Crystals that contain tellurium: densities of states near the Fermi level

Calculated densities of states near the Fermi level are given for 9 crystals that contain tellurium. The calculations used r2SCAN and were run in GPAW 26.7.0. Geometry relaxation had been carried out with rev-vdW-DF2 and was not repeated here. The mean atomic mass is not a calculated quantity. It follows directly from the chemical formula.

| crystal | structure | mean atomic mass (u) | DOS within 0.2 eV of the Fermi level (states/eV per atom) |
|---|---|---|---|
| NbTeSe | P-6m2 | 99.8 | 1.0 |
| ReTe2 | P6_3/mmc | 147.1 | 0.8 |
| ZrMoTe4 | P2/m | 116.3 | 0.6 |
| CoTe2 | P6_3/mmc | 104.7 | 0.6 |
| MoSn2Te6 | R-3 | 122.1 | 0.6 |
| PdTe2 | CdI2 type | 120.5 | 0.5 |
| MnTe2 | CdI2 type | 103.4 | 0.4 |
| CdTe | rock salt | 120.0 | 0.3 |
| GaInGe2Te5 | P3m1 | 107.5 | 0.3 |

The density of states near the Fermi level and the mean atomic mass show no consistent trend with respect to each other here.